Calculated distance to the site's neighbours, maximum gap near the Fermi level and change in volume per atom for point defects in crystals that contain sulfur

For 15 point defects in crystals that contain sulfur I have put together the distance to the site's neighbours, maximum gap near the Fermi level and change in volume per atom below. None of these numbers are measured. They come from PBE calculations run in the unnamed code.

| crystal | crystal structure | defect | mean distance to neighbours (Å) | max. gap near the Fermi level (eV) | change in volume (%) |
|---|---|---|---|---|---|
| MgS | rock salt | Se-doped, cell of 32 atoms | 2.68 | 2.652 | 1.04 |
| CdSO4 | Pmn2_1 | In-doped, cell of 24 atoms | 2.46 | 1.738 | 2.67 |
| Ga2HgS4 | I-4 | Zn-doped, cell of 35 atoms | 2.38 | 1.659 | -1.83 |
| BaS | rock salt | 25% N | 3.20 | 1.414 | -3.67 |
| Zn2SeS | P-4m2 | Br-doped, cell of 32 atoms | 2.73 | 1.381 | 3.57 |
| Al2HgS4 | P-42m | 6.25% Cl | 2.65 | 1.136 | 3.76 |
| CdS | I-4m2 | Li-doped, +2% biaxial strain in the (001) plane, cell of 32 atoms | 2.48 | 1.113 | -1.27 |
| MgHgS2 | P-4m2 | Au-doped, cell of 32 atoms | 2.51 | 0.804 | -0.87 |
| Zn2Cd2SeS3 | P3m1 | N-doped, cell of 32 atoms | 2.05 | 0.777 | -3.31 |
| ZrSn3S8 | R-3m | I-doped, cell of 48 atoms | 3.05 | 0.601 | 1.94 |
| MnS | R-3m | Sb-doped, cell of 28 atoms | 2.75 | 0.391 | 1.83 |
| AlCuSeS | Cm | As-doped, −2.25% biaxial strain in the (11-20) plane, cell of 36 atoms | 2.42 | 0.382 | -0.22 |
| HfSn3S8 | R-3m | P-doped, cell of 48 atoms | 2.61 | 0.343 | 0.58 |
| Pb4SeS3 | R-3m | Br-doped, cell of 32 atoms | 3.19 | 0.314 | 1.59 |
| Ga3InS6 | R3 | Ge-doped, cell of 40 atoms | 2.56 | 0.300 | -0.43 |

Knowing the maximum gap near the Fermi level of a crystal here tells you little about its distance to the site's neighbours. Of the crystals in the table, Se-doped MgS has the largest maximum gap near the Fermi level (2.652 eV) and Ge-doped Ga3InS6 the smallest maximum gap near the Fermi level (0.300 eV).